Table of Fermi velocity, c-axis Drude plasma energy, Debye temperature and product of resistivity and mean free path: crystals of space group I4/mmm

Each row below is one of 8 crystals of space group I4/mmm, with its Fermi velocity, c-axis Drude plasma energy, Debye temperature and product of resistivity and mean free path as calculated by VASP using PBEsol.

```
crystal,mean Fermi velocity (×10⁵ m/s),c-axis Drude plasma energy (eV),elastic Debye temperature (K),resistivity × mean free path (×10⁻¹⁶ Ω m²)
Pd3Mo,3.76,2.9,405.0,9.7
Hf2Au,4.96,3.5,245.6,19.6
TaNi3,4.42,3.8,421.4,13.3
AgRu3,3.70,4.1,453.1,5.8
TiW2,4.46,4.7,282.4,6.6
TiIr3,3.84,5.1,437.8,8.8
Ta2Mo,5.07,5.8,261.5,6.5
TaNb2,4.95,7.8,264.3,4.5
```

There is a general trend in the table for the Fermi velocity to be lower where the Debye temperature is higher. One exception is TaNi3. Its Debye temperature is higher than that of Pd3Mo (421.4 K against 405.0 K), yet its Fermi velocity is higher (4.42 ×10⁵ m/s against 3.76 ×10⁵ m/s). Among the crystals in the table, AgRu3 has the highest Debye temperature at 453.1 K, and Hf2Au has the lowest at 245.6 K.